### Crystals of the Cu3Au type compared by elastic constant C11, transverse speed of sound and lattice parameter a

Each row gives one of 7 crystals of the Cu3Au type. The columns hold the elastic constant C11, transverse speed of sound and lattice parameter a, as calculated with LDA in CP2K 2026.2.

| crystal | C11 (GPa) | transverse speed of sound (km/s) | a (Å) |
|---|---|---|---|
| La3Al | 66.00 | 1.89 | 4.89 |
| TiZn3 | 161.30 | 2.71 | 3.81 |
| CaTl3 | 57.66 | 1.25 | 4.71 |
| CaPb3 | 68.28 | 1.44 | 4.78 |
| YGa3 | 142.27 | 2.58 | 4.17 |
| La3Pb | 70.19 | 1.69 | 4.98 |
| ZnNi3 | 273.28 | 2.85 | 3.48 |

The lattice parameter a is largest for La3Pb, with 4.98 Å. It is smallest for ZnNi3, with 3.48 Å. A higher transverse speed of sound usually goes with a smaller lattice parameter a here. This is a tendency, not a strict rule. La3Al has a higher transverse speed of sound than CaTl3, at 1.89 km/s against 1.25 km/s. Yet its lattice parameter a is larger, at 4.89 Å against 4.71 Å.